This table covers 7 crystals of four elements. For each crystal it gives the density of states near the Fermi level and Fermi velocity. The values come from calculations with WC, run in Elk 10.4.9. The structures used here were not relaxed with the same method. Their relaxation had been done with r2SCAN.

```
crystal   structure  DOS within 0.2 eV of the Fermi level (states/eV per atom)  mean Fermi velocity (×10⁵ m/s)
LiZnAuSn      F-43m                                                      0.248                          10.438
HfNbCN          R3m                                                      0.337                           6.661
TaCuRhRu       P4mm                                                      0.446                           3.800
CuAuSnBi       P3m1                                                      0.447                           8.058
TaAlRhRu       P4mm                                                      0.594                           4.346
TiTaRhRu       P4mm                                                      0.818                           3.684
TaCoIrRu       Pmmm                                                      0.900                           3.781
```

Crystals with a higher Fermi velocity mostly have a lower density of states near the Fermi level. CuAuSnBi and HfNbCN form an exception. CuAuSnBi has the higher Fermi velocity of the two, with 8.058 ×10⁵ m/s against 6.661 ×10⁵ m/s. Its density of states near the Fermi level, however, is higher, with 0.447 states/eV per atom against 0.337 states/eV per atom. The mean density of states near the Fermi level is 0.690 states/eV per atom for the 4 crystals that contain tantalum. It is 0.344 states/eV per atom for all other crystals. The highest density of states near the Fermi level belongs to TaCoIrRu. The lowest density of states near the Fermi level belongs to LiZnAuSn.